The density of states near the Fermi level, mean nearest-neighbour distance and formation energy of 8 crystals that contain tantalum follow. They were calculated with GPAW, using PBEsol. Mean atomic mass comes from the chemical formula alone, not from the calculations.

| crystal | structure | DOS within 0.2 eV of the Fermi level (states/eV per atom) | mean atomic mass (u) | mean nearest-neighbour distance (Å) | formation energy (eV/atom) |
|---|---|---|---|---|---|
| Ta3Al | R-3m | 0.8 | 142.46 | 2.778 | −0.0807 |
| Sc2Ta2Al3 | P6/mmm | 0.6 | 76.11 | 2.703 | −0.3294 |
| HfTaSi2Ge2 | C2 | 0.3 | 93.48 | 2.621 | −0.4874 |
| TaMo3N4 | P-3m1 | 0.4 | 65.60 | 2.155 | −0.7256 |
| Ta2WMoP4 | P3m1 | 0.4 | 95.70 | 2.474 | −0.8131 |
| Ta2Nb2CN3 | I4/mmm | 0.4 | 75.22 | 2.182 | −1.0351 |
| LaTaGe2O6 | P4/mmm | 0.3 | 56.11 | 2.215 | −1.5213 |
| Ti2TaNbN4 | Pmm2 | 0.4 | 53.20 | 2.145 | −1.5669 |

The formation energy is highest for Ta3Al, −0.0807 eV/atom, and lowest for Ti2TaNbN4, −1.5669 eV/atom. In most cases a higher formation energy goes with a larger mean nearest-neighbour distance. This is a tendency, not a law. Compare TaMo3N4 and LaTaGe2O6. The formation energy of TaMo3N4 is higher: −0.7256 eV/atom against −1.5213 eV/atom. But its mean nearest-neighbour distance is smaller: 2.155 Å against 2.215 Å. The mean formation energy is −1.1092 eV/atom for the 3 crystals that contain nitrogen, and −0.6464 eV/atom for the rest.